### Band gap and volume per atom for a set of crystals that contain oxygen

I run LDA calculations in SIESTA 5.4.2 for 20 crystals that contain oxygen, and the table shows the resulting band gap and volume per atom.

\begin{tabular}{lrr}
\hline
crystal & band gap (eV) & volume per atom (Å³) \\
\hline
MgSiO3 (R-3) & 6.35 & 8.616 \\
Co3O4 (Fd-3m) & 0.00 & 8.818 \\
ScAlO3 (R32) & 4.35 & 9.788 \\
V2MoSnO8 (Immm) & 0.00 & 10.578 \\
HfO2 (Pca2\_1) & 4.29 & 10.643 \\
CdTiO3 (Pnma) & 2.20 & 10.649 \\
WO2 (rutile) & 0.00 & 10.746 \\
Sr2NbAlO6 (Fm-3m) & 2.95 & 11.470 \\
KYNb2O6 (I-42m) & 0.00 & 12.117 \\
FeHgPd2O4 (C2/m) & 0.00 & 12.379 \\
Zn3CdO4 (P-43m) & 0.47 & 12.382 \\
WMoO6 (P4cc) & 0.68 & 12.852 \\
W3MoO12 (P4mm) & 0.19 & 13.634 \\
Cd4SO3 (Pm-3m) & 0.00 & 13.995 \\
SnO (Pbcm) & 1.37 & 16.821 \\
Ba2PbO4 (I4/mmm) & 1.32 & 17.308 \\
SiSn2O2 (I-4m2) & 0.00 & 18.392 \\
ZnSO4 (F-43m) & 5.09 & 19.220 \\
Sb2PClO (P4/nmm) & 0.00 & 19.938 \\
Hf3SnO8 (P3m1) & 4.01 & 29.132 \\
\hline
\end{tabular}

Hf3SnO8 has the largest volume per atom in the table, 29.132 Å³, and MgSiO3 the smallest, 8.616 Å³. I see no clear relation between the volume per atom and the band gap in this table. HfO2 has a band gap of 4.29 eV and WO2 one of 0.00 eV, although their volume per atom is almost the same (10.643 Å³ and 10.746 Å³). The mean volume per atom is 18.731 Å³ among the crystals that contain tin (there are 4) and 12.785 Å³ among the others. The calculations do not tell us whether every one of these crystals can be made, and some are known only on paper.